For 14 antimony-doped crystals, the maximum gap near the Fermi level and change in volume per atom were calculated with PBEsol, using VASP 6.6.1, and are collected in the table that follows.

| crystal | crystal structure | defect | max. gap near the Fermi level (eV) | change in volume (%) |
|---|---|---|---|---|
| ZrTiO4 | C2/m | Sb-doped, cell of 36 atoms | 2.97 | 1.7 |
| ZrHfGe2O8 | I-4m2 | Sb-doped, cell of 36 atoms | 2.53 | 2.6 |
| MgTe | wurtzite | Sb-doped, cell of 36 atoms | 1.96 | 0.2 |
| Al3Ga3P2N4 | Cm | Sb-doped, cell of 36 atoms | 1.65 | 2.1 |
| Al5AsP4 | I-4m2 | Sb-doped, cell of 30 atoms | 1.26 | 2.4 |
| MgCdTe2 | P-4m2 | Sb-doped, cell of 32 atoms | 1.25 | 0.0 |
| Mg2TeSe | Pmn2_1 | Sb-doped, cell of 32 atoms | 1.09 | −0.1 |
| HfSiO4 | Cmmm | Sb-doped, cell of 24 atoms | 0.79 | 5.7 |
| ZnHgS2 | R3m | Sb-doped, cell of 28 atoms | 0.68 | 3.2 |
| In2CdO4 | spinel | Sb-doped, cell of 28 atoms | 0.66 | 1.9 |
| Mg3ZnSe4 | Cmmm | Sb-doped, cell of 32 atoms | 0.33 | 2.4 |
| Si4Sn | C2/m | Sb-doped, cell of 30 atoms | 0.24 | −0.3 |
| FePI | Pmn2_1 | Sb-doped, cell of 24 atoms | 0.24 | 3.4 |
| SiGe3 | R3m | Sb-doped, cell of 28 atoms | 0.23 | 1.8 |

In this table, the maximum gap near the Fermi level and the change in volume per atom show no clear relation to each other. If we separate the 3 crystals that contain tellurium from the rest, we find a mean change in volume per atom of 0.0 % for them and of 2.4 % for the others.